None of the numbers in this table were measured. They are the net spin moment per atom and formation energy of 10 crystals of space group C2/m, computed with PBEsol in Quantum ESPRESSO. Unlike the other columns, the mean atomic mass requires no calculation of the crystal. The formula alone fixes it.

| crystal | net moment per atom (μB) | mean atomic mass (u) | formation energy (eV/atom) |
|---|---|---|---|
| HfV3O8 | 0.250 | 38.28 | -2.675 |
| V2NiO6 | 0.222 | 28.51 | -1.995 |
| Na2IrO3 | 0.166 | 47.70 | -1.235 |
| Cr5Te8 | 1.095 | 98.52 | -0.143 |
| Fe3CoNi8 | 1.270 | 58.00 | -0.080 |
| Mn3Cd3O8 | 0.740 | 45.00 | -1.436 |
| Fe3Ni8Ru | 1.151 | 61.51 | -0.022 |
| ScFeBi2O6 | 0.298 | 61.48 | -1.681 |
| ZrTi2NbO8 | 0.041 | 33.99 | -3.075 |
| Mg3CoF8 | 0.250 | 23.65 | -3.058 |

The highest formation energy belongs to Fe3Ni8Ru (-0.022 eV/atom), while ZrTi2NbO8 has the lowest (-3.075 eV/atom). As a rule of thumb, the formation energy follows the mean atomic mass here. A crystal whose mean atomic mass is higher mostly has a formation energy that is higher. The tendency does not hold everywhere. Compared with Na2IrO3, ScFeBi2O6 has a higher mean atomic mass (61.48 u against 47.70 u) but a lower formation energy (-1.681 eV/atom against -1.235 eV/atom).